**Calculated mean nearest-neighbour distance and band gap of crystals of space group I4_1/amd**

The table lists the mean nearest-neighbour distance and band gap of 17 crystals of space group I4_1/amd. All values come from calculations with PBE in the unnamed plane-wave code.

| crystal | mean nearest-neighbour distance (Å) | band gap (eV) |
|---|---|---|
| LiSbSe2 | 2.84 | 0.0 |
| CaFe2Se4 | 2.52 | 0.0 |
| CaMnO2 | 2.29 | 1.3 |
| SnO2 | 2.09 | 1.3 |
| TaO2 | 2.02 | 0.0 |
| CeSnO4 | 2.02 | 1.6 |
| SnSiO4 | 1.72 | 2.0 |
| ZrO2 | 2.08 | 3.9 |
| SiO2 | 1.77 | 5.8 |
| WB | 2.11 | 0.0 |
| PrMg2 | 3.26 | 0.0 |
| LuAgO2 | 2.27 | 0.0 |
| CaFe2Te4 | 2.73 | 0.0 |
| CeSiO4 | 1.76 | 1.5 |
| LuPO4 | 1.68 | 5.8 |
| BaSrAg4As4 | 2.84 | 0.0 |
| SiGeO4 | 1.68 | 1.8 |

With mean nearest-neighbour distances of 2.09 Å and 2.08 Å, SnO2 and ZrO2 are close in mean nearest-neighbour distance. Their band gaps, 1.3 eV and 3.9 eV, are not. Crystals with a larger mean nearest-neighbour distance tend to have a smaller band gap, though not in every case. CaMnO2 runs against this trend. Its mean nearest-neighbour distance is larger than that of TaO2 (2.29 Å against 2.02 Å), yet its band gap is larger (1.3 eV against 0.0 eV).